The calculations covered 8 crystals that contain germanium. They were done in GPAW 26.7.0 with rSCAN. The table records the density and formation energy for each.

| crystal | structure | density (g/cm³) | formation energy (eV/atom) |
|---|---|---|---|
| TiNiGe | half-Heusler | 6.73 | -0.750 |
| V2GeC | R3m | 6.62 | -0.531 |
| GeSnS2 | P4/mmm | 4.80 | -0.242 |
| GeSnSe2 | P4/mmm | 5.85 | -0.232 |
| TaVGe4 | Pmc2_1 | 9.04 | -0.122 |
| GeSnTe2 | P4/mmm | 6.29 | -0.089 |
| Mg2AuGe | F-43m | 7.08 | -0.053 |
| Si4Ge3C | P-43m | 3.93 | 0.223 |

Knowing the density did not help to predict the formation energy here. The two were not clearly related.